Calculations with PET-OMat-S in UPET 0.3.1 gave the maximum shift of a host atom and outward shift of the neighbours of 9 point defects in crystals that contain niobium. The table below shows the results.

| crystal | crystal structure | defect | max. shift of a host atom (Å) | mean outward shift of neighbours (Å) |
|---|---|---|---|---|
| TiNbRu2O8 | Cmm2 | Ru vacancy (site 1 of 2), cell of 23 atoms | 0.27 | 0.153 |
| Sr3NbAl2O9 | P-3m1 | Nb-on-Al antisite, cell of 45 atoms | 0.14 | 0.054 |
| NbCu3Se2S2 | Cmm2 | Cu vacancy (site 2 of 2), cell of 31 atoms | 0.08 | 0.029 |
| HfTaNbC3 | Imm2 | Hf vacancy, cell of 29 atoms | 0.10 | 0.025 |
| ZrNb2CN2 | I4/mmm | N-on-C antisite, cell of 30 atoms | 0.08 | 0.022 |
| TaNbCN | P3m1 | C-on-N antisite, cell of 36 atoms | 0.81 | 0.014 |
| TaNbVN3 | Amm2 | V-on-Ta antisite, cell of 30 atoms | 0.04 | −0.024 |
| TaNb2P3 | Cm | Ta vacancy (site 1 of 2), cell of 35 atoms | 0.06 | −0.036 |
| TaNbAsP | Cm | P-on-As antisite (next to 2 Nb and 4 Ta), cell of 24 atoms | 0.05 | −0.050 |

Of the crystals in the table, the Ru vacancy in TiNbRu2O8 has the largest outward shift of the neighbours, at 0.153 Å. The P-on-As antisite in TaNbAsP has the smallest, at −0.050 Å. Crystals with a larger maximum shift of a host atom mostly have a larger outward shift of the neighbours as well. Compare the C-on-N antisite in TaNbCN and the Cu vacancy in NbCu3Se2S2. The maximum shift of a host atom is 0.81 Å for the C-on-N antisite in TaNbCN and 0.08 Å for the Cu vacancy in NbCu3Se2S2. The outward shift of the neighbours is 0.014 Å for the C-on-N antisite in TaNbCN and 0.029 Å for the Cu vacancy in NbCu3Se2S2. So the C-on-N antisite in TaNbCN has the larger maximum shift of a host atom but the smaller outward shift of the neighbours. The mean outward shift of the neighbours is −0.014 Å for the 5 crystals that contain tantalum. It is 0.065 Å for the rest.